Listed below are 17 single layers with their electron affinity, ionisation energy and band gap. All values were computed with HSE06@PBE using GPAW. The geometries come from an earlier relaxation with PBE+D3(BJ).

| crystal | electron affinity (eV) | ionisation energy (eV) | band gap (eV) |
|---|---|---|---|
| SnO2 | 5.5 | 9.70 | 4.17 |
| Ta2Mo2O11 | 5.3 | 9.79 | 4.48 |
| Al2PCl | 5.1 | 6.39 | 1.24 |
| SnSe2 | 5.0 | 6.40 | 1.37 |
| SI2O6 | 4.9 | 8.27 | 3.35 |
| ZrSeS | 4.7 | 6.24 | 1.51 |
| LiGaCl4 | 4.2 | 8.74 | 4.57 |
| GaIn2Se2S | 4.2 | 6.49 | 2.32 |
| Sb2Te3 | 3.8 | 5.03 | 1.18 |
| CdGeI4 | 3.6 | 6.30 | 2.68 |
| ZnCdCl4 | 3.4 | 8.81 | 5.43 |
| WSe2 | 3.1 | 5.29 | 2.19 |
| SnO | 2.7 | 6.04 | 3.35 |
| MgBr2 | 2.1 | 8.12 | 6.03 |
| LaIO | 1.8 | 7.18 | 5.34 |
| CaCl2 | 1.7 | 9.23 | 7.56 |
| Li2TeO3 | 1.2 | 6.48 | 5.29 |

- Of all entries, CaCl2 has the largest band gap, at 7.56 eV. Sb2Te3 has the smallest, at 1.18 eV.
- Where the ionisation energy is higher, the band gap is mostly larger too.
- An exception is SnO2. With a higher ionisation energy than MgBr2 (9.70 eV and 8.12 eV), it has the smaller band gap (4.17 eV and 6.03 eV).
- With almost equal ionisation energies, 6.40 eV for SnSe2 and 6.48 eV for Li2TeO3, the two crystals still differ markedly in band gap: 1.37 eV against 5.29 eV.